We consider 14 crystals that contain nitrogen. Their density and effective electron mass were computed in VASP 6.6.1 at the revTPSS level and are listed below. The column for mean atomic mass is taken from the formula alone, not from the calculations.

```
crystal       structure  mean atomic mass (u)  density (g/cm³)  electron mass (mₑ)
InAlN2             P3m1                  42.5             5.39                0.11
Ge3N4             Fd-3m                  39.1             6.34                0.17
YAlGaN3            Imm2                  37.9             5.71                0.18
Mg4HfSi2SnN8         P1                  35.2             4.73                0.31
Sc3AlInN5           R3m                  34.7             5.16                0.45
Sc2GaN3          I4/mmm                  33.6             5.09                0.25
MgGeN2           P2_1/c                  31.2             4.21                0.24
GaAlN2             P3m1                  31.2             4.70                0.22
Mg4ZrSi2SnN8         P1                  29.7             3.98                0.32
Mg4Si2GeSnN8         P1                  28.5             4.00                0.27
Al2GaN3          I4/mmm                  27.6             5.24                0.46
ScAlN2             P3m1                  25.0             3.31                1.21
ScAlN2            P-4m2                  25.0             3.31                0.58
AlN           NiAs type                  20.5             4.00                0.43
```

At the top of the range lies ScAlN2 (P3m1), with an effective electron mass of 1.21 mₑ. At the bottom lies InAlN2, with 0.11 mₑ. On the whole, the mean atomic mass is lower where the effective electron mass is larger. This is a tendency, not a law.

Sc3AlInN5 is an exception. Its effective electron mass is larger than that of Mg4Si2GeSnN8 (0.45 mₑ against 0.27 mₑ). Yet its mean atomic mass, 34.7 u, is higher than that of Mg4Si2GeSnN8, 28.5 u. Another exception appears when Mg4HfSi2SnN8 is compared with GaAlN2. Mg4HfSi2SnN8 has a larger effective electron mass (0.31 mₑ against 0.22 mₑ). Its mean atomic mass is still higher (35.2 u against 31.2 u). The 4 crystals that contain scandium have a mean effective electron mass of 0.62 mₑ. For the others, the mean is 0.27 mₑ.